Computed product of resistivity and mean free path and Drude plasma energy of crystals of the CsCl type

Below are the product of resistivity and mean free path and Drude plasma energy of 7 crystals of the CsCl type. These were computed, not measured. We used revPBE as run in FLEUR. Before these calculations, the structures were relaxed with PBEsol. Unlike the other columns, the mean atomic mass was not computed. It was derived from the formula.

```
crystal,mean atomic mass (u),resistivity × mean free path (×10⁻¹⁶ Ω m²),Drude plasma energy (eV)
TiOs,119,18.465,4.6
AlRh,65,16.940,4.9
TiRu,74,14.575,5.0
YRh,96,14.377,4.4
ScAg,76,10.267,5.0
LaAg,123,10.219,5.2
AlNi,43,7.281,7.2
```

A higher Drude plasma energy generally went with a smaller product of resistivity and mean free path. This was a tendency, not a strict rule. The tendency failed for AlRh and YRh. AlRh had a higher Drude plasma energy (4.9 eV against 4.4 eV). But its product of resistivity and mean free path of 16.940 ×10⁻¹⁶ Ω m² was larger than the 14.377 ×10⁻¹⁶ Ω m² of YRh. TiOs had the largest product of resistivity and mean free path in the table, 18.465 ×10⁻¹⁶ Ω m². AlNi had the smallest, 7.281 ×10⁻¹⁶ Ω m².